Below are effective electron mass, density and lattice parameter c for 7 crystals of space group C2/m, as obtained from calculations with HISS in the unnamed plane-wave code.

<table>
<tr><th>crystal</th><th>electron mass (mₑ)</th><th>density (g/cm³)</th><th>c (Å)</th></tr>
<tr><td>Y2C3N6</td><td>0.788</td><td>3.6</td><td>5.19</td></tr>
<tr><td>AlGa2Cu3O6</td><td>0.574</td><td>6.0</td><td>5.91</td></tr>
<tr><td>Sc2Ga2InN5</td><td>0.550</td><td>6.5</td><td>7.63</td></tr>
<tr><td>AlGa2Au3O6</td><td>0.531</td><td>10.2</td><td>6.30</td></tr>
<tr><td>Sc2Al2InN5</td><td>0.517</td><td>5.3</td><td>7.57</td></tr>
<tr><td>GdGaO3</td><td>0.404</td><td>7.2</td><td>6.97</td></tr>
<tr><td>Y2Sc2InN5</td><td>0.366</td><td>5.9</td><td>8.08</td></tr>
</table>

A larger effective electron mass mostly goes with a smaller lattice parameter c in this table. The tendency does not hold for Sc2Ga2InN5 compared with GdGaO3. With effective electron mass values of 0.550 mₑ and 0.404 mₑ, their lattice parameters c are 7.63 Å and 6.97 Å, so the lattice parameter c of Sc2Ga2InN5 is larger.